**Calculated mean nearest-neighbour distance and surface energy of films that contain antimony**

Calculations with MACE-MPA-0+D3(BJ) in MACE gave the mean nearest-neighbour distance and surface energy of 15 films that contain antimony. The table below shows the results.

| crystal | crystal structure | film | mean nearest-neighbour distance (Å) | surface energy (J/m²) |
|---|---|---|---|---|
| InCdSbS(11-20) | R3m | 4.4 Å | 2.5907 | 0.44 |
| GaSb(10-10) | wurtzite | 3.8 Å | 2.6511 | 0.55 |
| InSb(110) | zinc blende | 14.1 Å | 2.8180 | 0.58 |
| GaInSb2(11-20) | R3m | 6.8 Å | 2.6870 | 0.59 |
| NaSbO2(110) | C2/c | 9.2 Å | 2.0716 | 0.59 |
| In5Sb2AsP2(11-20) | R3m | 6.5 Å | 2.6178 | 0.61 |
| Al2Ga2InSb5(11-20) | R3m | 6.7 Å | 2.6537 | 0.64 |
| Al2Ga3Sb5(100) | I-4m2 | 6.6 Å | 2.6297 | 0.67 |
| Al2InSbAs2(100) | Imm2 | 10.5 Å | 2.5060 | 0.71 |
| Al3GaSbAs3(010) | Cm | 10.2 Å | 2.4583 | 0.82 |
| Al3InSb3As(11-20) | R3m | 8.7 Å | 2.5833 | 0.85 |
| Ga3SbP2(010) | Imm2 | 18.2 Å | 2.3944 | 1.01 |
| LaSbO4(010) | Pbcn | 6.5 Å | 2.0140 | 1.28 |
| Li2TaSbO6(11-20) | R-3 | 10.3 Å | 1.9343 | 1.50 |
| NbFeSb(110) | half-Heusler | 8.4 Å | 2.4800 | 2.31 |

Of the crystals in the table, InSb(110) has the largest mean nearest-neighbour distance, at 2.8180 Å. Li2TaSbO6(11-20) has the smallest, at 1.9343 Å. Crystals with a higher surface energy mostly have a smaller mean nearest-neighbour distance. Al3InSb3As(11-20) and NaSbO2(110) are an exception. Al3InSb3As(11-20) has the higher surface energy (0.85 J/m² against 0.59 J/m²). Yet its mean nearest-neighbour distance is larger, at 2.5833 Å against 2.0716 Å. The comparison of Al2Ga2InSb5(11-20) with InCdSbS(11-20) also runs against the tendency. The surface energy of Al2Ga2InSb5(11-20) is 0.64 J/m², and that of InCdSbS(11-20) is 0.44 J/m². The mean nearest-neighbour distance of Al2Ga2InSb5(11-20), however, is larger, at 2.6537 Å compared with 2.5907 Å.